Computed maximum atomic spin moment and density of states near the Fermi level for point defects in crystals that contain iron

The table below lists the maximum atomic spin moment and density of states near the Fermi level of 6 point defects in crystals that contain iron, all calculated with revTPSS in VASP 6.6.1. Before these calculations, all structures were relaxed with PBE.

<table>
<tr><th>crystal</th><th>crystal structure</th><th>defect</th><th>max. spin moment of an atom (μB)</th><th>DOS within 0.4 eV of the Fermi level (states/eV per atom)</th></tr>
<tr><td>Fe2Co3Ni3</td><td>P-4m2</td><td>16.7% Pd</td><td>2.89</td><td>0.78</td></tr>
<tr><td>Al2FeB6</td><td>R-3m</td><td>25% Ge</td><td>1.83</td><td>0.22</td></tr>
<tr><td>Fe3Co2Ni</td><td>P4/mmm</td><td>Cu-doped, cell of 24 atoms</td><td>2.83</td><td>0.83</td></tr>
<tr><td>FeRh</td><td>CsCl type</td><td>25% Mn</td><td>3.80</td><td>0.74</td></tr>
<tr><td>Li2FeTe2</td><td>P-4m2</td><td>25% W</td><td>3.22</td><td>0.47</td></tr>
<tr><td>Fe2As</td><td>P4/nmm</td><td>As vacancy, cell of 23 atoms</td><td>2.69</td><td>0.83</td></tr>
</table>

Knowing the maximum atomic spin moment of a crystal here tells you little about its density of states near the Fermi level. Of all the crystals in the table, FeRh with 25% Mn has the largest maximum atomic spin moment at 3.80 μB, while Al2FeB6 with 25% Ge has the smallest maximum atomic spin moment at 1.83 μB.